We calculated the elastic constant C13, minimum optical phonon frequency and elastic constant C33 of 19 crystals of four elements. The calculations used PET-OMat-S and were run in UPET. Unlike the other columns, the mean atomic mass was not calculated. It is taken from the formula.

| crystal | mean atomic mass (u) | C13 (GPa) | min. optical phonon at Γ (cm⁻¹) | C33 (GPa) |
|---|---|---|---|---|
| CuAg2AuSn2 (P-3m1) | 119 | 59.4 | 20.44 | 71 |
| HfCdSbN (P3m1) | 107 | 44.8 | 52.29 | 82 |
| MgCuBiBr (P4/mmm) | 94 | 19.4 | −62.94 | 117 |
| Hf3Fe6Sn2C (P-3m1) | 93 | 92.6 | −289.86 | 336 |
| Mg2BeCd2Te5 (R3m) | 92 | 25.2 | 21.35 | 72 |
| Mg3Zn2CdTe6 (P3m1) | 90 | 23.2 | 20.74 | 67 |
| Co2NiIrGe4 (P4/mmm) | 82 | 128.1 | 28.66 | 173 |
| BaCoCuAs2 (I-4m2) | 82 | 47.0 | 76.80 | 65 |
| Mn2CoRhGe2 (P-6m2) | 69 | 73.1 | 74.87 | 169 |
| TiCoCuPd (P4mm) | 69 | 125.9 | 147.30 | 232 |
| Al3CoNiIr (P4mm) | 65 | 144.3 | 114.48 | 253 |
| Zr2TaNbN4 (P-6m2) | 64 | 161.1 | 92.73 | 515 |
| CoNi2IrSi8 (P4mm) | 49 | 137.3 | 82.03 | 206 |
| GaBSbP3 (P3m1) | 49 | 17.1 | 46.12 | 74 |
| La2VMnO6 (R-3) | 48 | 85.6 | 42.79 | 214 |
| Ca6SbPN2 (P4/mmm) | 42 | 21.1 | 86.83 | 132 |
| GaB3As2N2 (R3m) | 35 | 54.6 | 104.10 | 400 |
| Al4AsP2N (R3m) | 32 | 47.9 | 66.83 | 194 |
| Sc2MnSiN4 (P-6m2) | 29 | 93.9 | 79.98 | 109 |

The elastic constant C33 and the elastic constant C13 tend to rise together. A higher elastic constant C33 usually comes with a higher elastic constant C13. An exception to the trend: GaB3As2N2 has a higher elastic constant C33 than Co2NiIrGe4 (400 GPa against 173 GPa), but a lower elastic constant C13 (54.6 GPa against 128.1 GPa). Ca6SbPN2 and CuAg2AuSn2 also break the trend. Ca6SbPN2 has the higher elastic constant C33 (132 GPa against 71 GPa), but its elastic constant C13 is lower (21.1 GPa against 59.4 GPa).

Some phonon frequencies in the table may be negative. These are imaginary frequencies, and they mean the structure is not stable in this form. Not every crystal here is known to exist. Some are only hypothetical, and the calculations cannot tell which can be made.